**The mean nearest-neighbour distance and minimum direct gap of crystals of space group P6_3mc**

The table below gives the mean nearest-neighbour distance and minimum direct gap of 7 crystals of space group P6_3mc, calculated with PBE in GPAW.

```
crystal,mean nearest-neighbour distance (Å),minimum direct gap (eV)
ZnHgS2,2.416,0.4
MgZnSe2,2.509,1.6
K6HgTe4,3.251,1.4
NaFeN,2.071,0.6
Si2GeC3,1.909,3.2
HfTiC2,2.047,0.7
TiC,2.045,0.5
```

Of the crystals listed, K6HgTe4 has the largest mean nearest-neighbour distance (3.251 Å) and Si2GeC3 the smallest mean nearest-neighbour distance (1.909 Å). In this table the mean nearest-neighbour distance and the minimum direct gap show no clear relation.